**Calculated Poisson's ratio, Young's modulus, transverse speed of sound and longitudinal speed of sound for a set of crystals that contain lead**

MACE calculations with MACE-MPA-0 give the Poisson's ratio, Young's modulus, transverse speed of sound and longitudinal speed of sound of the 15 crystals that contain lead listed here.

| crystal | structure | Poisson's ratio | Young's modulus (GPa) | transverse speed of sound (km/s) | longitudinal speed of sound (km/s) |
|---|---|---|---|---|---|
| SrTiSnPbO6 | P4_2/mmc | 0.26 | 220 | 3.510 | 6.21 |
| BaSrZrPbO6 | P4_2/mmc | 0.27 | 174 | 3.220 | 5.76 |
| V4Ni4Si3Pb | P-43m | 0.33 | 144 | 2.822 | 5.55 |
| HfTiPb2O6 | Imm2 | 0.31 | 131 | 2.371 | 4.53 |
| SiGePbN4 | Pm | 0.34 | 89 | 2.307 | 4.71 |
| Li4ZnRh2Pb | R3m | 0.34 | 64 | 1.849 | 3.75 |
| Pb3SeS2 | P-3m1 | 0.29 | 61 | 1.778 | 3.25 |
| PbS | NiAs type | 0.30 | 56 | 1.730 | 3.26 |
| Pb8Te6SeS | P-1 | 0.27 | 54 | 1.643 | 2.94 |
| CdPb4Te5 | C2/m | 0.31 | 45 | 1.489 | 2.83 |
| RhPb | R-3m | 0.38 | 56 | 1.265 | 2.87 |
| ZnCu2PbTe4 | Aem2 | 0.39 | 23 | 1.164 | 2.75 |
| NaPb3 | Cu3Au type | 0.34 | 32 | 1.163 | 2.35 |
| Pb2SO | R-3m | 0.44 | 27 | 1.037 | 3.09 |
| Ag2PbTe3 | Cc | 0.44 | 12 | 0.817 | 2.53 |

The Young's modulus ranges from 12 GPa for Ag2PbTe3 to 220 GPa for SrTiSnPbO6. Where the Young's modulus is higher, the transverse speed of sound is usually higher too. Compared with Pb8Te6SeS, RhPb has a higher Young's modulus, 56 GPa against 54 GPa, but a lower transverse speed of sound, 1.265 km/s against 1.643 km/s. Averaged over the 4 crystals that contain oxygen, the Young's modulus is 138 GPa. The remaining crystals average 58 GPa.